### Table of mean nearest-neighbour distance, formation energy and bulk modulus for crystals of space group Pm that contain phosphorus

Here 9 crystals of space group Pm that contain phosphorus are compared by their mean nearest-neighbour distance, formation energy and bulk modulus, each value calculated with PET-OMat-S as implemented in UPET.

| crystal | mean nearest-neighbour distance (Å) | formation energy (eV/atom) | bulk modulus (GPa) |
|---|---|---|---|
| Ta2NbMoP4 | 2.501 | −0.75 | 169.76 |
| Al6As5P | 2.449 | −0.50 | 69.94 |
| Al2Ga4As3P3 | 2.408 | −0.42 | 68.83 |
| TiAlGa2P4 | 2.395 | −0.42 | 72.67 |
| Ga8As3P5 | 2.402 | −0.37 | 67.64 |
| Ga5InSb2AsP3 | 2.462 | −0.25 | 57.04 |
| AlIn5SbAs4P | 2.615 | −0.22 | 48.87 |
| In3BP4 | 2.281 | −0.04 | 67.27 |
| AlSb5P6 | 2.574 | 0.04 | 29.03 |

If the rows are compared pairwise, the one with the higher formation energy usually has the lower bulk modulus. Against the tendency, TiAlGa2P4 combines a higher formation energy than Al6As5P (−0.42 eV/atom against −0.50 eV/atom) with a bulk modulus that is higher (72.67 GPa against 69.94 GPa). At the top of the range stands AlSb5P6, with a formation energy of 0.04 eV/atom. At the bottom stands Ta2NbMoP4, with −0.75 eV/atom. If only the 3 crystals that contain antimony are taken, the mean formation energy is −0.14 eV/atom. Without them it is −0.42 eV/atom.

These calculations say nothing about whether each crystal can be made, and some are known only on paper.